# Minimum direct gaps of crystals of space group C2/m: calculated values

This exercise uses calculated data for 9 crystals of space group C2/m. The table gives minimum direct gaps, obtained with SCAN in GPAW 26.7.0. All crystal structures had been optimized with PBEsol before the calculations. The mean atomic mass is not a calculated result. It follows directly from the chemical formula.

| crystal | mean atomic mass (u) | minimum direct gap (eV) |
|---|---|---|
| NbGaO4 | 37.77 | 4.342 |
| K3GaO3 | 33.57 | 3.294 |
| Na3GaO3 | 26.67 | 3.123 |
| Zr3Hf2O10 | 52.71 | 4.243 |
| NaAgH2F4 | 26.11 | 2.796 |
| NbAlO4 | 30.65 | 4.366 |
| LiCuO2 | 25.62 | 1.238 |
| ScInCu2O4 | 43.86 | 1.566 |
| SiGe7 | 67.06 | 0.382 |

The largest minimum direct gap in the table belongs to NbAlO4, at 4.366 eV. The smallest belongs to SiGe7, at 0.382 eV. Does the mean atomic mass follow the minimum direct gap? For these crystals, no clear pattern emerges.